# Density, formation energy, Drude plasma energy and product of resistivity and mean free path of crystals that contain nitrogen

Below are 14 crystals that contain nitrogen. For each, the table gives density, formation energy, Drude plasma energy and product of resistivity and mean free path as calculated with r2SCAN in the unnamed code.

\begin{tabular}{lrrrr}
\hline
crystal & density (g/cm³) & formation energy (eV/atom) & Drude plasma energy (eV) & resistivity × mean free path (×10⁻¹⁶ Ω m²) \\
\hline
TaWCN (Pmm2) & 15.29 & -0.75 & 1.76 & 75.9 \\
AlInSbN (R3m) & 5.34 & -0.09 & 2.85 & 39.7 \\
Zr2CN (R3m) & 5.48 & -1.08 & 3.95 & 16.8 \\
ZrTi2VN2 (Amm2) & 5.78 & -1.26 & 3.36 & 15.4 \\
Ti2VMoN2 (Imm2) & 6.30 & -1.04 & 2.97 & 15.3 \\
ZrMoN (P3m1) & 7.91 & -0.81 & 4.51 & 14.5 \\
Nb2MoN3 (P-6m2) & 8.45 & -1.01 & 4.03 & 12.4 \\
Zr2N (CdI2 type) & 6.62 & -1.35 & 3.91 & 10.8 \\
TaMoN (R3m) & 12.73 & -0.56 & 4.34 & 10.3 \\
HfTiSnN3 (I4mm) & 9.15 & -0.90 & 5.89 & 10.0 \\
HfNb2CN2 (P-3m1) & 9.92 & -1.27 & 6.94 & 8.2 \\
TaWMoN3 (R3) & 13.45 & -0.64 & 6.10 & 7.4 \\
HfTiN2 (R-3m) & 9.95 & -1.89 & 7.10 & 7.3 \\
Zr2WN3 (P-3m1) & 9.98 & -1.24 & 7.17 & 7.2 \\
\hline
\end{tabular}

Product of resistivity and mean free path and Drude plasma energy tend to move in opposite directions. Where the product of resistivity and mean free path is larger, the Drude plasma energy is mostly lower. An example that breaks the trend is Zr2CN, whose product of resistivity and mean free path of 16.8 ×10⁻¹⁶ Ω m² is larger than the 15.3 ×10⁻¹⁶ Ω m² of Ti2VMoN2, but whose Drude plasma energy of 3.95 eV is higher than the 2.97 eV of Ti2VMoN2. ZrMoN and Zr2N do not follow the trend either. The product of resistivity and mean free path of ZrMoN (14.5 ×10⁻¹⁶ Ω m²) is larger than that of Zr2N (10.8 ×10⁻¹⁶ Ω m²), but the Drude plasma energy of ZrMoN (4.51 eV) is higher than the Drude plasma energy of Zr2N (3.91 eV). Mean Drude plasma energy: 6.64 eV for the 3 crystals that contain hafnium, 4.09 eV for the rest. The highest Drude plasma energy is that of Zr2WN3, at 7.17 eV. The lowest Drude plasma energy is that of TaWCN, at 1.76 eV.